# Crystals that contain magnesium: density, effective hole mass and minimum direct gap

Here we turn to 13 crystals that contain magnesium, whose density, effective hole mass and minimum direct gap were calculated with PBEsol. All calculations were made in Quantum ESPRESSO, and the table below sets out the results.

| crystal | density (g/cm³) | hole mass (mₑ) | minimum direct gap (eV) |
|---|---|---|---|
| La2MgSiO6 (R-3) | 6.487 | 1.8 | 4.19 |
| MgSnN2 (R-3m) | 6.325 | 0.9 | 2.10 |
| MgZn3Cd2O6 (Cm) | 5.689 | 0.4 | 0.43 |
| BaMgAg2P2O8 (P-3m1) | 5.415 | 1.6 | 2.92 |
| MgSnO2 (P2_1/m) | 4.577 | 1.2 | 2.30 |
| MgZn6HgS8 (P3m1) | 4.475 | 0.5 | 1.07 |
| MgZnGeO3 (P3m1) | 4.456 | 1.8 | 1.03 |
| BaMgSO (R3m) | 4.438 | 0.7 | 2.52 |
| Mg3Te2S (P-3m1) | 4.363 | 0.3 | 1.15 |
| Mg5ZnO6 (Cmmm) | 4.156 | 0.8 | 3.84 |
| Mg3As2 (P-3m1) | 3.516 | 0.2 | 0.89 |
| MgF2 (fluorite) | 3.438 | 2.0 | 6.91 |
| MgB2H8 (P4_2nm) | 0.970 | 2.1 | 5.12 |

The effective hole mass tends to follow the minimum direct gap. Crystals whose minimum direct gap is larger mostly show a larger effective hole mass, though not in every case. BaMgSO is an exception: its minimum direct gap is larger than that of MgZnGeO3 (2.52 eV against 1.03 eV), yet its effective hole mass is smaller, 0.7 mₑ against 1.8 mₑ. The minimum direct gap spans a range from 0.43 eV for MgZn3Cd2O6 up to 6.91 eV for MgF2.